# Density, formation energy and mean nearest-neighbour distance of crystals of three elements

Here we look at 10 crystals of three elements. The table shows their density, formation energy and mean nearest-neighbour distance. We calculated these values with LDA, using VASP 6.6.1.

```
crystal           density (g/cm³)  formation energy (eV/atom)  mean nearest-neighbour distance (Å)
Hf3VO8 (Amm2)                9.77                      -3.566                               1.9909
AuBS2 (I-42d)                7.37                      -0.209                               2.0617
TiSi3O8 (P3)                 2.07                      -3.145                               1.6260
TaCo6W (P-6m2)              13.50                      -0.278                               2.4321
Zr2HfN3 (I4/mmm)             9.74                      -2.204                               2.2315
Fe2NiCu (Cm)                 9.22                       0.102                               2.4178
CsCeO2 (P4/mmm)              5.97                      -2.566                               2.4191
Ni3PdSi4 (Pm)                6.66                      -0.591                               2.2822
CoWSi (P3_112)              12.04                      -0.169                               2.4553
InHgS (P4/mmm)               7.37                       0.075                               2.6983
```

The formation energy and the mean nearest-neighbour distance tend to move together. Where the formation energy is higher, the mean nearest-neighbour distance is usually larger too. A few crystals may not follow this. The trend has exceptions, and AuBS2 and CsCeO2 are one example. AuBS2 has a higher formation energy than CsCeO2 (-0.209 eV/atom versus -2.566 eV/atom). Still, the mean nearest-neighbour distance of AuBS2 is smaller (2.0617 Å versus 2.4191 Å). Take the 3 crystals that contain oxygen. Their formation energy averages -3.092 eV/atom. The other crystals average -0.468 eV/atom. Keep in mind that LDA slightly underestimates volumes. The densities are therefore slightly overestimated.